The table below lists the surface energy, work function and density of states near the Fermi level of 10 films that contain tungsten, all calculated with PBEsol in ABINIT.

```
crystal       crystal structure    film  surface energy (J/m²)  work function (eV)  DOS within 0.2 eV of the Fermi level (states/eV per atom)
WSiGe(110)                 I4mm   9.2 Å                   2.21                4.44                                                      0.592
WSiC2(11-20)             P6_3mc   4.6 Å                   2.22                4.76                                                      0.332
TiWSi2(100)                Imm2   4.6 Å                   2.38                4.12                                                      0.651
WMoSi4(100)                C2/m  12.1 Å                   2.60                4.61                                                      0.448
TiWSi4(110)                F222   8.1 Å                   2.63                4.37                                                      0.508
WSi2(001)                I4/mmm  15.6 Å                   2.82                4.53                                                      0.382
NbWMo(010)                 Fmm2   4.5 Å                   3.00                4.58                                                      1.073
WMo(010)                   Cmme   6.7 Å                   3.39                4.87                                                      0.833
W2Mo5(100)                 C2/m   9.4 Å                   3.69                4.15                                                      0.922
AlW2(001)                  Fmmm   6.5 Å                   3.92                5.71                                                      1.190
```

The highest density of states near the Fermi level in this table is that of AlW2(001), 1.190 states/eV per atom, while the lowest is that of WSiC2(11-20), 0.332 states/eV per atom. The surface energy and the density of states near the Fermi level tend to rise together in this table, although not without exception. Not every pair follows this. The density of states near the Fermi level of WSi2(001) (0.382 states/eV per atom) is lower than that of WSiGe(110) (0.592 states/eV per atom), even though WSi2(001) has a higher surface energy, 2.82 J/m² against 2.21 J/m². If we pick out the 6 crystals that contain silicon, their average density of states near the Fermi level is 0.485 states/eV per atom. For the others, it is 1.004 states/eV per atom.